Crystals that contain tantalum: elastic constant C44, shear modulus and longitudinal speed of sound

For 20 crystals that contain tantalum, the table gives elastic constant C44, shear modulus and longitudinal speed of sound as calculated with PET-OMAD-S in UPET.

```
crystal       structure  C44 (GPa)  shear modulus (GPa)  longitudinal speed of sound (km/s)
Ta2WMoN4           P3m1     236.92               222.85                                6.71
TaC           rock salt     107.54               156.31                                5.93
TaNbC2             P3m1     186.65               144.31                                6.54
Ta3MoSe6             R3     111.26                62.11                                4.67
Ta8Au            I4/mmm      68.67                49.36                                3.85
TaAl3            I4/mmm      87.23                82.75                                5.78
TaRuN            P4/nmm     131.98               154.20                                6.04
ZrTaCu2           P-6m2      46.96                16.82                                3.86
ZrTaWC3            P3m1     210.60               162.67                                6.48
TaBiS2             R-3m      16.76                34.64                                3.81
TaNb             P4/nmm      19.62                22.25                                3.84
Ta2Nb         CdI2 type      34.70                30.39                                3.81
TaGa3            I4/mmm      58.14                57.08                                4.45
TaNb2V2N5           R3m     158.10               119.32                                7.05
Zr2Ta3Si2C3         R3m      45.49                62.15                                5.23
TaCu3S4           P-43m      17.96                24.51                                3.79
TaCo3        Cu3Au type     191.75               146.78                                5.89
Ta2Si            I4/mcm     109.50                90.96                                4.79
TaSiC2              R3m      56.13                88.61                                6.38
Ta5Nb3C8            R3m     192.49               146.77                                6.35
```

A tendency is clear: where the elastic constant C44 is higher, the shear modulus is mostly higher too. TaNbC2 runs against this: its elastic constant C44 is higher than that of TaC (186.65 GPa against 107.54 GPa), yet its shear modulus, 144.31 GPa, is lower than the 156.31 GPa of TaC.

The same kind of exception occurs for ZrTaCu2 against TaBiS2. With 46.96 GPa, ZrTaCu2 has the higher elastic constant C44 of the two (16.76 GPa for TaBiS2), while its shear modulus of 16.82 GPa is lower than the 34.64 GPa of TaBiS2. A mean shear modulus of 165.46 GPa belongs to the 3 crystals that contain nitrogen. For the remaining crystals it is 81.09 GPa.